This table holds the net spin moment per atom and Fermi velocity of 6 crystals of space group I4/mmm, calculated with LDA in SIESTA 5.4.2. The structures were relaxed beforehand with PBE, not with the method used here. The mean atomic mass column comes straight from the formula, not from the calculations.

| crystal | net moment per atom (μB) | mean Fermi velocity (×10⁵ m/s) | mean atomic mass (u) |
|---|---|---|---|
| TiAl2Ni | 0.00 | 2.102 | 40 |
| TiAl2Rh | 0.31 | 2.038 | 51 |
| TiAl2Co | 0.32 | 1.756 | 40 |
| TiAl2Ir | 0.32 | 2.530 | 74 |
| Co2Au | 1.11 | 3.257 | 105 |
| Fe2PdPt | 1.65 | 4.123 | 103 |

Fe2PdPt has the largest net spin moment per atom in the table, 1.65 μB, and TiAl2Ni has the smallest net spin moment per atom, 0.00 μB. Sorting by mean atomic mass roughly sorts by net spin moment per atom too, since higher mean atomic masses tend to come with larger net spin moments per atom. One pair that does not fit is TiAl2Rh (mean atomic mass 51 u, net spin moment per atom 0.31 μB) and TiAl2Co (mean atomic mass 40 u, net spin moment per atom 0.32 μB). The mean atomic mass of TiAl2Rh is higher, and still its net spin moment per atom is smaller. The net spin moment per atom shows no steady trend down the group: TiAl2Co 0.32 μB, TiAl2Rh 0.31 μB, TiAl2Ir 0.32 μB.